Here are calculated values for 10 crystals that contain tellurium, covering maximum zone-centre phonon frequency without LO shift, volume per atom and Young's modulus, obtained with PET-OMat-S using UPET.

| crystal | max. phonon at Γ, no LO shift (cm⁻¹) | volume per atom (Å³) | Young's modulus (GPa) |
|---|---|---|---|
| CdHg6Te4Se3 (R3m) | 156.8 | 34.21 | 36.81 |
| Mg3Zn2Cd3Te8 (Pm) | 261.8 | 33.92 | 37.09 |
| Zn4Cd4Te7Se (P3m1) | 179.2 | 32.06 | 44.22 |
| Na6SbPTe8 (Amm2) | 323.7 | 31.55 | 14.80 |
| ZnAlSbTe (R3m) | 306.2 | 29.90 | 64.61 |
| Cd6TeSe2S3 (Cm) | 268.1 | 28.96 | 42.36 |
| Mg2Cd2TeS3 (P3m1) | 336.9 | 26.95 | 41.67 |
| Hg2Sn2TeS3 (Pmmm) | 202.3 | 25.31 | 51.57 |
| Be4HgTe5 (I-4) | 460.9 | 24.99 | 74.90 |
| RuMoTe2Se2 (P2/m) | 235.6 | 21.76 | 137.22 |

CdHg6Te4Se3 has the largest volume per atom in the table at 34.21 Å³, while RuMoTe2Se2 has the smallest at 21.76 Å³. Crystals with a higher Young's modulus tend to have a smaller volume per atom, though the trend is not strict. One pair that goes against the trend is Mg3Zn2Cd3Te8 and Na6SbPTe8. The Young's modulus is 37.09 GPa for Mg3Zn2Cd3Te8 and 14.80 GPa for Na6SbPTe8, while the volume per atom is 33.92 Å³ and 31.55 Å³, so the volume per atom of Mg3Zn2Cd3Te8 is larger despite its higher Young's modulus. For the 5 crystals that contain cadmium, the mean volume per atom is 31.22 Å³. The rest of the table averages 26.70 Å³. As with any calculation of this kind, it remains open whether all of these crystals can be made, and some of them exist only on paper.